Table of bulk modulus and elastic constant C44 for crystals that contain nitrogen

The table below lists the bulk modulus and elastic constant C44 of 16 crystals that contain nitrogen, as calculated with r2SCAN+rVV10 in the unnamed code.

```
crystal          bulk modulus (GPa)  C44 (GPa)
HfN (rock salt)               289.1      129.3
ScN (rock salt)               217.6      180.9
GaAlN2 (P3m1)                 207.2      105.9
GaAlN2 (P-4m2)                206.5      175.3
YGa2N3 (P-3m1)                203.9       92.0
AlGa5N6 (P3m1)                202.9       99.9
YAlInN3 (P3m1)                199.2      100.3
YSc2N3 (P-3m1)                198.0      149.9
YGaInN3 (P3m1)                190.7       84.5
YScInN3 (P3m1)                190.2       97.6
YIn2N3 (P-3m1)                181.3       86.9
BN (P-6m2)                    146.0        6.6
BN (R3m)                      146.0        6.7
AlGaPN (P3m1)                 117.0       54.2
AlN (P-6m2)                   108.0       37.6
GaN (P-6m2)                   101.5       19.7
```

No crystal in the table exceeded HfN in bulk modulus (289.1 GPa), and none fell below GaN (101.5 GPa). On the whole, where the bulk modulus was higher, the elastic constant C44 was higher too. This tendency did not hold for YGa2N3 and YSc2N3. Although YGa2N3 had the higher bulk modulus (203.9 GPa against 198.0 GPa), its elastic constant C44 of 92.0 GPa was lower than the 149.9 GPa of YSc2N3. BN (P-6m2) and AlN formed another exception. Even though BN (P-6m2) showed a higher bulk modulus than AlN (146.0 GPa and 108.0 GPa), the elastic constant C44 calculated for BN (P-6m2), 6.6 GPa, was lower than the 37.6 GPa calculated for AlN.